Calculated density of states near the Fermi level and mean nearest-neighbour distance for crystals that contain niobium

The density of states near the Fermi level and mean nearest-neighbour distance below were calculated for 9 crystals that contain niobium with PBE, using VASP.

| crystal | structure | DOS within 0.2 eV of the Fermi level (states/eV per atom) | mean nearest-neighbour distance (Å) |
|---|---|---|---|
| Na2NbCuO4 | P-6m2 | 0.22 | 2.03 |
| NaNb2BiO6 | P4mm | 0.44 | 2.13 |
| TiTa2Nb2N5 | R3m | 0.46 | 2.18 |
| KNb2BiO6 | P4/mmm | 0.43 | 2.19 |
| Hf4NbC5 | R-3m | 0.23 | 2.30 |
| TaNb2P3 | I4/mmm | 0.77 | 2.50 |
| TaNb4P5 | R-3m | 0.70 | 2.53 |
| NbCr2 | cubic Laves | 1.11 | 2.59 |
| HfTi2NbSi4 | Pmm2 | 0.59 | 2.63 |

NbCr2 has the highest density of states near the Fermi level in the table, 1.11 states/eV per atom, and Na2NbCuO4 the lowest density of states near the Fermi level, 0.22 states/eV per atom. In most cases, a crystal with a higher density of states near the Fermi level also has a larger mean nearest-neighbour distance. One exception is NaNb2BiO6 compared with Hf4NbC5: a higher density of states near the Fermi level (0.44 states/eV per atom against 0.23 states/eV per atom), but a smaller mean nearest-neighbour distance (2.13 Å against 2.30 Å). TaNb2P3 and HfTi2NbSi4 are another exception: TaNb2P3 has the higher density of states near the Fermi level (0.77 states/eV per atom against 0.59 states/eV per atom), but its mean nearest-neighbour distance is smaller (2.50 Å against 2.63 Å).